Calculated with PBEsol in VASP 6.6.1, the volume per atom and formation energy of 12 crystals that contain palladium are set out below.

| crystal | structure | volume per atom (Å³) | formation energy (eV/atom) |
|---|---|---|---|
| NiPdGe | P-62m | 13.24 | −0.3774 |
| NiPd2WSi2 | P3m1 | 13.29 | −0.2887 |
| NiPd2RuSi8 | Cm | 14.77 | −0.3777 |
| PdSi4 | Ccce | 15.03 | −0.0981 |
| LiHfAlPd | F-43m | 15.31 | −0.6230 |
| Pd4GeSn | P-6m2 | 15.56 | −0.4661 |
| HfAlPd2 | P4/mmm | 15.60 | −0.7874 |
| CuAuPd4Sn2 | Amm2 | 15.83 | −0.3837 |
| SrPd3Pt2 | Cmmm | 18.09 | −0.4393 |
| AuPd2Sn2 | P3m1 | 19.17 | −0.4169 |
| Cd7Pd | Pmm2 | 19.58 | −0.1048 |
| PdPtTe2Se2 | Pm | 21.64 | −0.3799 |

At 21.64 Å³, the volume per atom of PdPtTe2Se2 is the largest in the table. The volume per atom of NiPdGe, at 13.24 Å³, is the smallest. No clear pattern links the volume per atom to the formation energy in these data.